# The electron affinity, minimum direct gap and ionisation energy of films that contain selenium

The 10 films that contain selenium in the following table are characterised by their electron affinity, minimum direct gap and ionisation energy, each value being the result of a calculation with SCAN in VASP. Before these calculations were made, the structures had been relaxed with a different method, r2SCAN.

| crystal | crystal structure | film | electron affinity (eV) | minimum direct gap (eV) | ionisation energy (eV) |
|---|---|---|---|---|---|
| BaSe(110) | rock salt | 6.9 Å | 2.23 | 1.423 | 3.7 |
| PbSe(001) | rock salt | 15.4 Å | 3.71 | 0.947 | 4.6 |
| ZrSiSe(100) | P4/nmm | 7.2 Å | 4.65 | 0.259 | 4.9 |
| Cd2HgTe2Se(11-20) | P3m1 | 9.0 Å | 4.29 | 1.182 | 5.5 |
| HgSe(110) | zinc blende | 4.3 Å | 4.27 | 1.247 | 5.5 |
| MgSe(001) | rock salt | 5.4 Å | 2.79 | 3.235 | 5.8 |
| InAgSe2(110) | I-42d | 4.3 Å | 3.93 | 2.318 | 6.1 |
| Cd3SeS2(100) | Imm2 | 8.4 Å | 4.26 | 1.923 | 6.2 |
| LiInSe2(010) | Pna2_1 | 12.6 Å | 4.06 | 2.244 | 6.3 |
| Cs2SeBr6(111) | Fm-3m | 18.5 Å | 4.26 | 2.191 | 6.5 |

- The ionisation energy and the minimum direct gap tend to go together: where the ionisation energy is higher, the minimum direct gap is mostly larger as well.
- A departure from this tendency is seen for Cs2SeBr6(111) and MgSe(001). Of the two, Cs2SeBr6(111) has the higher ionisation energy, 6.5 eV compared with 5.8 eV, whereas its minimum direct gap, 2.191 eV, is smaller than the 3.235 eV of MgSe(001).
- Of the crystals listed, MgSe(001) has the largest minimum direct gap, 3.235 eV, and ZrSiSe(100) the smallest, at 0.259 eV.